Crystals that contain antimony: mean nearest-neighbour distance and density

With PET-OMat-S in UPET, the mean nearest-neighbour distance and density were calculated for 10 crystals that contain antimony. The table collects the results.

```
crystal,mean nearest-neighbour distance (Å),density (g/cm³)
NaSb (P6_3/mmc),3.00,3.22
Ga4SbAs2P (Pc),2.46,4.94
Sc2Sb (P4/nmm),2.97,5.00
Ga3SbAs2 (C222_1),2.53,5.16
AlSb (rock salt),2.87,5.20
AlInSbN (R3m),2.17,5.20
In3SbAs2 (I-4m2),2.73,5.35
Zn2CdSbP (P4mm),2.65,5.55
YSb (NiAs type),3.14,5.66
PbSb2O6 (P-31m),2.09,6.60
```

Of all entries, YSb has the largest mean nearest-neighbour distance (3.14 Å) and PbSb2O6 the smallest (2.09 Å). No clear connection between mean nearest-neighbour distance and density can be seen in these data. A close match in mean nearest-neighbour distance does not mean a close match in density. NaSb has 3.00 Å and Sc2Sb 2.97 Å, yet the density is 3.22 g/cm³ for the one and 5.00 g/cm³ for the other. Not all of the crystals here are known to be makeable, and calculations like these cannot show it. Some exist only on paper.